Calculated density of states near the Fermi level, work function and surface energy of films that contain bismuth

We calculated the density of states near the Fermi level, work function and surface energy of 8 films that contain bismuth with r2SCAN. The calculations were run in the unnamed code. The results are in the table.

```
crystal           crystal structure    film  DOS within 0.2 eV of the Fermi level (states/eV per atom)  work function (eV)  surface energy (J/m²)
Sr2SnBiP2(110)                 P4mm  12.6 Å                                                        0.3                 3.7                    0.4
ThBi2(100)                   P4/nmm  11.3 Å                                                        0.5                 4.1                    0.9
Hf4BiAsP2(11-20)              P-6m2   7.5 Å                                                        0.5                 4.1                    1.6
Sc2BiP(11-20)              P6_3/mmc   9.4 Å                                                        0.5                 4.2                    1.2
TiAlBi2O6(11-20)                R-3   8.3 Å                                                        0.2                 4.2                    0.8
Ti2TaBi(110)                 P4/mmm   4.9 Å                                                        1.4                 4.2                    1.3
CuBi(11-20)               NiAs type  11.1 Å                                                        0.5                 4.3                    0.7
InBiS2(100)                  P2_1/m  12.5 Å                                                        0.1                 4.5                    0.3
```

Ti2TaBi(110) has the highest density of states near the Fermi level in the table, at 1.4 states/eV per atom. InBiS2(100) has the lowest density of states near the Fermi level, at 0.1 states/eV per atom. There is a trend in the table. Crystals with a higher surface energy tend to have a higher density of states near the Fermi level. Hf4BiAsP2(11-20) does not fit the trend when compared with Ti2TaBi(110). It has the higher surface energy of the two (1.6 J/m² and 1.3 J/m²). However, its density of states near the Fermi level is lower (0.5 states/eV per atom and 1.4 states/eV per atom).